### Calculated lattice parameter a, band gap and density for crystals of space group Fm-3m that contain potassium

The lattice parameter a, band gap and density of 8 crystals of space group Fm-3m that contain potassium were calculated with SCAN, using VASP, and are given in the table.

| crystal | a (Å) | band gap (eV) | density (g/cm³) |
|---|---|---|---|
| K3ScCl6 | 10.75 | 4.638 | 2.0 |
| CsK3 | 11.06 | 0.000 | 1.2 |
| Cs3K | 11.96 | 0.000 | 1.7 |
| K3Bi | 8.59 | 0.582 | 3.4 |
| KYSn2O6 | 8.04 | 2.421 | 5.9 |
| KB3H3 | 8.74 | 5.274 | 1.5 |
| K3Sb | 8.44 | 1.301 | 2.6 |
| KLaTa2O6 | 8.03 | 0.000 | 8.2 |

Lattice parameter a tends to be smaller where density is higher. Compare K3ScCl6 and KB3H3. K3ScCl6 has a higher density (2.0 g/cm³ vs 1.5 g/cm³), but its lattice parameter a is larger: 10.75 Å vs 8.74 Å.